The table lists the volume per atom and band gap of 9 crystals that contain yttrium, calculated with OFR2 in VASP 6.6.1.

| crystal | structure | volume per atom (Å³) | band gap (eV) |
|---|---|---|---|
| YPb3 | Cu3Au type | 27.762 | 0.00 |
| YScV2O8 | I-4 | 10.991 | 2.54 |
| Y2TaNbO8 | P2 | 12.086 | 3.62 |
| YVO4 | I4_1/a | 11.649 | 2.83 |
| YScC3N6 | Cm | 11.684 | 2.08 |
| SrYPb6 | Fm-3m | 28.889 | 0.00 |
| LuYAl2O6 | P4/mmm | 9.847 | 3.04 |
| Y2C3N6 | C2/m | 12.529 | 2.40 |
| YTe | WC type | 28.630 | 0.00 |

Broadly, a larger band gap goes with a smaller volume per atom in this set. Y2TaNbO8 runs against this trend: its band gap is larger than that of YScV2O8 (3.62 eV against 2.54 eV), yet its volume per atom, at 12.086 Å³, is larger than the 10.991 Å³ of YScV2O8. The 4 crystals that contain oxygen have a mean band gap of 3.01 eV, the others 0.90 eV.

Not all of these crystals are necessarily possible to make, since some exist only on paper, and calculations of this kind cannot decide this.